The table below lists the band gap and electron affinity of 8 films that contain scandium, calculated with r2SCAN in the unnamed code.

```
crystal,crystal structure,film,band gap (eV),electron affinity (eV)
Sc4InN5(100),C2/m,13.8 Å,0.000,3.32
Y2Sc3In5N10(010),–,"8 Å, Y at the surface",0.159,3.48
YScInN3(11-20),P3m1,5.0 Å,0.676,2.92
YSc3InN5(110),I4mm,6.9 Å,1.232,2.37
ScInCdO4(11-20),R3m,3.5 Å,2.413,3.82
NaLi2Sc3N3Cl3(010),Cm,15.0 Å,3.219,1.85
ScZrTaO6(100),P4_2nm,7.2 Å,3.857,4.04
Sc2O3(0001),R-3c,7.2 Å,5.405,3.32
```

At the two ends of the electron affinity range stand ScZrTaO6(100), at the top with 4.04 eV, and NaLi2Sc3N3Cl3(010), at the bottom with 1.85 eV. The electron affinity and the band gap appear to vary independently here. If we split the table into crystals that contain oxygen and those that do not, the 3 in the first group have a mean electron affinity of 3.73 eV and the rest a mean of 2.79 eV.